# Calculated maximum shift of a host atom, maximum gap near the Fermi level and outward shift of the neighbours for point defects in crystals that contain potassium

This table lists the maximum shift of a host atom, maximum gap near the Fermi level and outward shift of the neighbours of 16 point defects in crystals that contain potassium, as calculated with PBE in VASP 6.6.1.

| crystal | crystal structure | defect | max. shift of a host atom (Å) | max. gap near the Fermi level (eV) | mean outward shift of neighbours (Å) |
|---|---|---|---|---|---|
| K2AgBi | Cmcm | Ag vacancy, cell of 31 atoms | 0.17 | 0.288 | 0.02 |
| K2Be2AsP | P-6m2 | Be vacancy (next to 3 P), cell of 23 atoms | 0.20 | 0.349 | 0.20 |
| K2PdC2 | P-3m1 | C vacancy, cell of 29 atoms | 0.30 | 0.703 | −0.30 |
| RbKPt4Se6 | R3m | Pt vacancy (6-fold site), cell of 23 atoms | 0.95 | 0.847 | 0.19 |
| KNaBr2F8 | I422 | Br vacancy, cell of 23 atoms | 1.90 | 1.568 | 0.92 |
| KLiHfN2 | P-4m2 | Li vacancy, cell of 29 atoms | 0.11 | 1.654 | 0.10 |
| KNiP3O9 | R3 | O vacancy (site 3 of 3), cell of 27 atoms | 0.19 | 2.117 | −0.18 |
| KNaNbSbO6 | F-43m | Na vacancy, cell of 39 atoms | 0.05 | 2.234 | 0.05 |
| K2HCl | R-3m | H vacancy, cell of 27 atoms | 0.11 | 2.390 | 0.11 |
| KLuS2 | R-3m | K vacancy, cell of 27 atoms | 0.11 | 2.480 | 0.03 |
| K3Nb3B2O12 | P-62m | Nb-on-K antisite, cell of 40 atoms | 0.59 | 2.495 | −0.15 |
| KTaO3 | P4/mmm | Ta vacancy, −1% biaxial strain in the (001) plane, cell of 29 atoms | 0.17 | 2.600 | 0.10 |
| KNaCl2 | P4/mmm | Cl vacancy (next to 4 K and 2 Na), cell of 31 atoms | 0.16 | 3.955 | 0.01 |
| CsRbK2I2Br2 | I-4m2 | K vacancy (next to 4 Br and 2 I), cell of 31 atoms | 0.36 | 3.981 | 0.23 |
| KBe2BO3F2 | R32 | B vacancy, cell of 35 atoms | 0.10 | 4.662 | 0.10 |
| KH3F4 | R-3c | F vacancy (next to 3 H), cell of 31 atoms | 0.27 | 4.923 | −0.27 |

Of all entries, the Br vacancy in KNaBr2F8 has the largest maximum shift of a host atom, at 1.90 Å, and the Na vacancy in KNaNbSbO6 the smallest, at 0.05 Å. Across the table, knowing the maximum gap near the Fermi level of a crystal says little about its maximum shift of a host atom. Of the crystals in the table, 3 contain fluorine. Their mean maximum shift of a host atom is 0.76 Å, while the remaining ones average 0.27 Å.